The values of bulk modulus, elastic constant C11 and lattice parameter a shown here for 11 crystals of space group Pm-3m that contain oxygen were obtained from calculations with SevenNet-l3i5, run in SevenNet.

```json
[
  {"crystal": "Sr3SnO", "bulk modulus (GPa)": 35.73, "C11 (GPa)": 61.36, "a (Å)": 5.18},
  {"crystal": "La3YO", "bulk modulus (GPa)": 53.73, "C11 (GPa)": 80.28, "a (Å)": 5.20},
  {"crystal": "La3InO", "bulk modulus (GPa)": 63.67, "C11 (GPa)": 89.07, "a (Å)": 5.11},
  {"crystal": "Ca3SnO", "bulk modulus (GPa)": 57.16, "C11 (GPa)": 93.91, "a (Å)": 4.85},
  {"crystal": "La3ZrO", "bulk modulus (GPa)": 62.30, "C11 (GPa)": 94.06, "a (Å)": 5.08},
  {"crystal": "Ca3PbO", "bulk modulus (GPa)": 60.80, "C11 (GPa)": 100.20, "a (Å)": 4.88},
  {"crystal": "Cd3SiO", "bulk modulus (GPa)": 65.41, "C11 (GPa)": 112.84, "a (Å)": 4.56},
  {"crystal": "Mg3SnO", "bulk modulus (GPa)": 87.46, "C11 (GPa)": 125.02, "a (Å)": 4.32},
  {"crystal": "Sc3ZnO", "bulk modulus (GPa)": 86.25, "C11 (GPa)": 137.36, "a (Å)": 4.38},
  {"crystal": "MgSc3O", "bulk modulus (GPa)": 100.99, "C11 (GPa)": 139.26, "a (Å)": 4.49},
  {"crystal": "ZnSn3O4", "bulk modulus (GPa)": 136.25, "C11 (GPa)": 174.02, "a (Å)": 4.95}
]
```

In bulk modulus, the table spans from Sr3SnO, at 35.73 GPa, up to ZnSn3O4, at 136.25 GPa. In most pairs of crystals, the one with the higher bulk modulus also has the higher elastic constant C11. The tendency does not hold for La3InO and Ca3PbO. Although the bulk modulus of La3InO is higher (63.67 GPa compared with 60.80 GPa), its elastic constant C11 of 89.07 GPa is lower than the 100.20 GPa of Ca3PbO. A steady decrease in bulk modulus appears in the series Mg3SnO 87.46 GPa, Ca3SnO 57.16 GPa, Sr3SnO 35.73 GPa, in which only one element changes, each time to the next member of its group.